### Computed density, mean nearest-neighbour distance and minimum optical phonon frequency of crystals that contain lead

Using MACE-MPA-0 in MACE 0.3.16, we calculated the density, mean nearest-neighbour distance and minimum optical phonon frequency of 9 crystals that contain lead, which the table below summarizes. Mean atomic masses are obtained from the formula and are not results of the calculations.

| crystal | density (g/cm³) | mean nearest-neighbour distance (Å) | mean atomic mass (u) | min. optical phonon at Γ (cm⁻¹) |
|---|---|---|---|---|
| SiGe2PbTe5 (Cm) | 6.0 | 2.763 | 113.17 | -192.8 |
| Zr2SnPbO6 (P4/mmm) | 6.8 | 2.269 | 60.44 | -170.7 |
| ZrSnPb2O6 (Fm-3m) | 8.3 | 2.245 | 72.03 | -166.4 |
| La2SnPbSe6 (I4/m) | 6.1 | 2.778 | 107.76 | -96.1 |
| CdSn2Pb3S6 (Cmmm) | 6.3 | 2.829 | 96.98 | -93.9 |
| TiTaPb2O6 (Fm-3m) | 9.3 | 2.189 | 73.92 | -79.2 |
| CaRuPbO4 (I4mm) | 7.2 | 2.099 | 58.91 | -62.1 |
| SnPb2Te2Se (Cm) | 7.3 | 3.109 | 144.55 | -41.2 |
| Zn2FeRu3Pb2 (I4mm) | 11.5 | 2.663 | 113.03 | -27.4 |

The density mostly increases together with the minimum optical phonon frequency. La2SnPbSe6 departs from this trend. Its minimum optical phonon frequency is higher than that of Zr2SnPbO6 (-96.1 cm⁻¹ against -170.7 cm⁻¹), yet its density is lower (6.1 g/cm³ against 6.8 g/cm³). Values of the minimum optical phonon frequency lie between -192.8 cm⁻¹, for SiGe2PbTe5, and -27.4 cm⁻¹, for Zn2FeRu3Pb2. Any negative frequency in the phonon table corresponds to an imaginary mode. Such a mode means that the structure is not stable as given.